## Crystals of two elements and their calculated Fermi velocity and density of states near the Fermi level

This table gives the Fermi velocity and density of states near the Fermi level of 13 crystals of two elements as calculated with PW91 in FLEUR. All calculations start from structures that were relaxed earlier with LDA. The mean atomic mass is given for reference and is obtained from the formula alone.

| crystal | structure | mean atomic mass (u) | mean Fermi velocity (×10⁵ m/s) | DOS within 0.2 eV of the Fermi level (states/eV per atom) |
|---|---|---|---|---|
| Co2W | CdI2 type | 100.6 | 2.451 | 1.28 |
| MnNi | R-3m | 56.8 | 2.912 | 1.57 |
| CoRh | CsCl type | 80.9 | 3.054 | 1.62 |
| Ti2Ag | I4/mmm | 67.9 | 3.315 | 0.73 |
| CoRh | R-3m | 80.9 | 3.709 | 1.51 |
| Ag2O | CdI2 type | 77.2 | 3.982 | 0.61 |
| TaGe | P6_3/mmc | 126.8 | 4.329 | 0.78 |
| MnGa | P4/mmm | 62.3 | 5.231 | 0.45 |
| FePt | P4/mmm | 125.5 | 5.302 | 0.61 |
| Al3Co | Cu3Au type | 35.0 | 5.627 | 0.36 |
| AuPt | R-3m | 196.0 | 6.563 | 0.56 |
| WMo2 | CdI2 type | 125.2 | 7.757 | 0.56 |
| WSi2 | P6/mmm | 80.0 | 8.351 | 0.42 |

As a rule, where the density of states near the Fermi level is higher, the Fermi velocity is lower. Compare CoRh (CsCl type) with Co2W: although CoRh (CsCl type) has the higher density of states near the Fermi level, 1.62 states/eV per atom as opposed to 1.28 states/eV per atom, its Fermi velocity (3.054 ×10⁵ m/s) is higher than that of Co2W (2.451 ×10⁵ m/s). A mean density of states near the Fermi level of 1.19 states/eV per atom is found for the 4 crystals that contain cobalt, compared with 0.70 states/eV per atom for all others. No crystal here exceeds CoRh (CsCl type) in density of states near the Fermi level, which reaches 1.62 states/eV per atom, and none falls below Al3Co, which comes to 0.36 states/eV per atom.